The table below lists minimum direct gap and electron affinity for 9 films with (111) faces. All values were calculated with PBEsol in VASP. Before these calculations, the structures were relaxed with PBE.

| crystal | crystal structure | film | minimum direct gap (eV) | electron affinity (eV) |
|---|---|---|---|---|
| SrH2(111) | fluorite | 10.2 Å | 2.8 | 2.7 |
| Mg2Sn(111) | antifluorite | 3.9 Å | 0.7 | 3.4 |
| Cs2TeCl6(111) | Fm-3m | 12.5 Å | 2.9 | 3.4 |
| K2PtCl6(111) | Fm-3m | 17.3 Å | 1.8 | 4.9 |
| CdF2(111) | – | 10 Å, F at the surface | 3.3 | 5.3 |
| Rb2TeCl6(111) | Fm-3m | 18.3 Å | 2.7 | 3.6 |
| Ge(111) | diamond | 6.7 Å, H-capped | 0.5 | 4.1 |
| Cs2SnI6(111) | Fm-3m | 7.0 Å | 0.7 | 5.1 |
| Si(111) | diamond | 18.9 Å, H-capped | 1.5 | 3.9 |

There is no clear trend between the minimum direct gap and the electron affinity here. The minimum direct gap ranges from 0.5 eV for Ge(111) to 3.3 eV for CdF2(111).